This entry records calculated density of states near the Fermi level, mean nearest-neighbour distance and density for 9 crystals that contain silicon. All values were obtained with PBEsol as implemented in CP2K 2026.2.

```
crystal	structure	DOS within 0.2 eV of the Fermi level (states/eV per atom)	mean nearest-neighbour distance (Å)	density (g/cm³)
K6SiTe	Pmmm	0.487	3.36	1.5
ZrRuSi	P-62m	0.444	2.57	7.7
Au3SiSn3	Cm	0.356	2.68	10.1
CoSi2	fluorite	0.343	2.31	5.1
WSi2C3	P3m1	0.259	1.91	6.8
Co2IrSi6	P-3m1	0.341	2.30	6.6
HfSi2	I4/mmm	0.642	2.67	8.2
Pt2Si	P6_3/mmc	0.423	2.51	15.8
Si2Ge5C3	Cm	0.291	2.06	5.2
```

There is a general tendency for the density of states near the Fermi level to be higher in crystals whose mean nearest-neighbour distance is larger. Comparing Au3SiSn3 with ZrRuSi gives a counterexample. The mean nearest-neighbour distance is larger for Au3SiSn3 (2.68 Å against 2.57 Å), while the density of states near the Fermi level is lower (0.356 states/eV per atom against 0.444 states/eV per atom).